Maximum zone-centre phonon frequency without LO shift, minimum optical phonon frequency, effective electron mass and mean nearest-neighbour distance of crystals of four elements

Unnamed-code calculations with PBEsol gave the maximum zone-centre phonon frequency without LO shift, minimum optical phonon frequency, effective electron mass and mean nearest-neighbour distance of the 9 crystals of four elements tabulated below.

```
crystal	structure	max. phonon at Γ, no LO shift (cm⁻¹)	min. optical phonon at Γ (cm⁻¹)	electron mass (mₑ)	mean nearest-neighbour distance (Å)
AlInBN3	P3m1	1096	96.0	0.3	1.76
YScSi2O7	C2	1042	124.8	1.8	1.73
Sr2HfTiO6	P4/mmm	783	-199.7	0.6	2.14
NaZr2BiO6	R3	762	113.8	0.7	2.11
Sr2ScBiO6	C2/c	694	-87.7	0.5	2.18
CaBiAsO6	P312	639	102.7	0.4	1.95
CsAgMoS4	F-43m	508	-77.3	1.3	2.53
Na2LiCuTe2	P-6m2	435	48.7	0.1	2.81
Ga2CuPS2	I-4m2	374	77.3	0.1	2.30
```

The mean nearest-neighbour distance mostly falls as the maximum zone-centre phonon frequency without LO shift rises, being smaller in crystals whose maximum zone-centre phonon frequency without LO shift is higher. The tendency fails for Sr2HfTiO6 compared with CaBiAsO6: maximum zone-centre phonon frequency without LO shift 783 cm⁻¹ against 639 cm⁻¹, yet mean nearest-neighbour distance 2.14 Å against 1.95 Å, so its mean nearest-neighbour distance is larger despite its higher maximum zone-centre phonon frequency without LO shift. The maximum zone-centre phonon frequency without LO shift ranges from 374 cm⁻¹ for Ga2CuPS2 to 1096 cm⁻¹ for AlInBN3.

In the phonon frequency table, a negative value stands for an imaginary frequency, which indicates that the structure is unstable in this form.